On the maximum shift of a host atom and density of states near the Fermi level of carbon interstitials

The maximum shift of a host atom and density of states near the Fermi level of 7 carbon interstitials were calculated with PBEsol by means of GPAW. The values are reported in the table below.

| crystal | crystal structure | defect | max. shift of a host atom (Å) | DOS within 0.4 eV of the Fermi level (states/eV per atom) |
|---|---|---|---|---|
| SiGeC | Imm2 | C interstitial, cell of 31 atoms | 0.7 | 0.161 |
| Si3Ge2C | Imm2 | C interstitial, cell of 31 atoms | 0.7 | 0.131 |
| YB6 | Pm-3m | C interstitial, cell of 29 atoms | 0.5 | 0.116 |
| RhB | NiAs type | C interstitial, cell of 33 atoms | 0.3 | 0.214 |
| MoSi2 | I4/mmm | C interstitial, cell of 28 atoms | 0.3 | 0.179 |
| SrRh2 | cubic Laves | C interstitial, cell of 25 atoms | 0.2 | 1.031 |
| Ti3Al8Mo | Amm2 | C interstitial, cell of 37 atoms | 0.1 | 0.552 |

Of the crystals listed, 3 contain silicon. Their mean maximum shift of a host atom is 0.6 Å, against 0.3 Å for the others. In general, a larger maximum shift of a host atom is accompanied by a lower density of states near the Fermi level, although the relation is not strict. Comparison of the C interstitial in SiGeC with the C interstitial in YB6 shows a departure from this pattern. The maximum shift of a host atom of the C interstitial in SiGeC is larger (0.7 Å compared with 0.5 Å), whereas its density of states near the Fermi level is higher (0.161 states/eV per atom compared with 0.116 states/eV per atom).